The table below lists the band gap, ionisation energy and electron affinity of 8 films that contain lithium, all calculated with PBE in GPAW.

| crystal | crystal structure | film | band gap (eV) | ionisation energy (eV) | electron affinity (eV) |
|---|---|---|---|---|---|
| LiCl(110) | rock salt | 7.2 Å | 5.2 | 6.9 | 1.711 |
| LiAlS2(11-20) | R3m | 5.7 Å | 2.1 | 6.1 | 4.061 |
| CsLiBr2(100) | P4/nmm | 10.5 Å | 4.2 | 6.0 | 1.758 |
| Li3PSe2S2(110) | Fmm2 | 14.4 Å | 2.1 | 6.0 | 3.817 |
| LiGaS2(11-20) | R3m | 9.0 Å | 1.9 | 5.9 | 4.033 |
| Li4SeS(11-20) | R-3m | 6.2 Å | 3.0 | 5.2 | 2.265 |
| Ca4LiGaAs4(010) | Cm | 4.2 Å | 1.0 | 4.5 | 3.431 |
| LiBeP(100) | P4/nmm | 7.2 Å | 1.6 | 4.3 | 2.750 |

Crystals with a higher ionisation energy tend to have a larger band gap as well. Not every pair follows the trend. Compare LiAlS2(11-20) and CsLiBr2(100): the ionisation energy is 6.1 eV for LiAlS2(11-20) and 6.0 eV for CsLiBr2(100), while the band gap is 2.1 eV and 4.2 eV, so here the band gap is smaller for the crystal whose ionisation energy is higher. The band gap is largest for LiCl(110), at 5.2 eV, and smallest for Ca4LiGaAs4(010), at 1.0 eV.